### Maximum gap near the Fermi level and outward shift of the neighbours of point defects in crystals that contain sulfur

The table lists the maximum gap near the Fermi level and outward shift of the neighbours of 9 point defects in crystals that contain sulfur, calculated with LDA in the unnamed code.

| crystal | crystal structure | defect | max. gap near the Fermi level (eV) | mean outward shift of neighbours (Å) |
|---|---|---|---|---|
| PbS | – | Pb vacancy, sheet, cell of 35 atoms | 1.49 | 0.10 |
| GeSnSeS3 | C2/m | S vacancy (next to 2 Ge and 1 Sn), cell of 23 atoms | 0.28 | 0.10 |
| SnPbSeS | – | Sn-on-Pb antisite, sheet, cell of 36 atoms | 1.08 | -0.04 |
| In4SeS5 | C2 | S-on-Se antisite, cell of 40 atoms | 0.23 | -0.07 |
| TiSnS4 | I-4 | Ti-on-Sn antisite, cell of 30 atoms | 1.05 | -0.16 |
| MgCdS2 | P3m1 | S vacancy (next to 1 Cd and 3 Mg), cell of 35 atoms | 1.94 | -0.25 |
| InPS4 | I-4 | S vacancy, cell of 29 atoms | 1.92 | -0.26 |
| Cd2HgSeS2 | Cm | S vacancy (next to 3 Cd and 1 Hg), cell of 35 atoms | 0.96 | -0.35 |
| CaSeS | Cc | S vacancy, cell of 23 atoms | 0.74 | -0.64 |

Sorting the crystals by maximum gap near the Fermi level does not produce any clear ordering in outward shift of the neighbours. With 1.94 eV, the S vacancy in MgCdS2 shows the largest maximum gap near the Fermi level of the crystals listed, whereas the S-on-Se antisite in In4SeS5 shows the smallest maximum gap near the Fermi level, 0.23 eV. The mean maximum gap near the Fermi level is 0.66 eV among the 5 crystals that contain selenium and 1.60 eV among the remainder.